Here you find 16 films with (001) faces that contain tantalum, each with its surface energy, mean nearest-neighbour distance and density of states near the Fermi level. These numbers come from PBEsol calculations run in VASP.

```
crystal	crystal structure	film	surface energy (J/m²)	mean nearest-neighbour distance (Å)	DOS within 0.2 eV of the Fermi level (states/eV per atom)
Ti2Ta2Nb2C3(001)	C2/m	7.2 Å	2.7	2.112	0.8
Ta2Nb2Mo2C3(001)	C2/m	14.0 Å	2.6	2.132	0.5
TaSeN(001)	P2_1/c	8.4 Å	1.3	2.143	0.1
TaNb2C3(001)	I4/mmm	6.7 Å	1.8	2.153	0.4
TaC(001)	rock salt	13.3 Å	1.7	2.166	0.3
ZrTa2C3(001)	I4/mmm	20.3 Å	1.9	2.200	0.3
Zr2TaC3(001)	I4/mmm	6.9 Å	1.8	2.216	0.3
TaP4(001)	C2/c	5.5 Å	0.9	2.258	0.3
Ta4GaSe8(001)	F-43m	5.2 Å	0.5	2.517	0.6
Ta2WSi6(001)	C222	6.5 Å	2.5	2.562	0.8
Ta2NbSi6(001)	C222	13.1 Å	2.6	2.575	0.7
HfTa2Si6(001)	C222	13.3 Å	2.6	2.578	0.4
TaNi2(001)	I4/mmm	3.9 Å	2.7	2.583	1.3
TaW2Mo(001)	C2/c	4.5 Å	3.2	2.603	1.2
Ta(001)	bcc	14.8 Å	2.8	2.789	1.0
TaSb2(001)	C2/m	14.3 Å	1.8	2.819	0.4
```

Of all crystals here, Ta4GaSe8(001) comes out with the lowest surface energy, 0.5 J/m². At the other end is TaW2Mo(001), with 3.2 J/m². In most cases, the crystal with the higher surface energy also has the higher density of states near the Fermi level. ZrTa2C3(001) and Ta4GaSe8(001) go against this tendency. With a surface energy of 1.9 J/m², ZrTa2C3(001) is above Ta4GaSe8(001) (0.5 J/m²), while the density of states near the Fermi level of ZrTa2C3(001), 0.3 states/eV per atom, is lower than that of Ta4GaSe8(001), 0.6 states/eV per atom.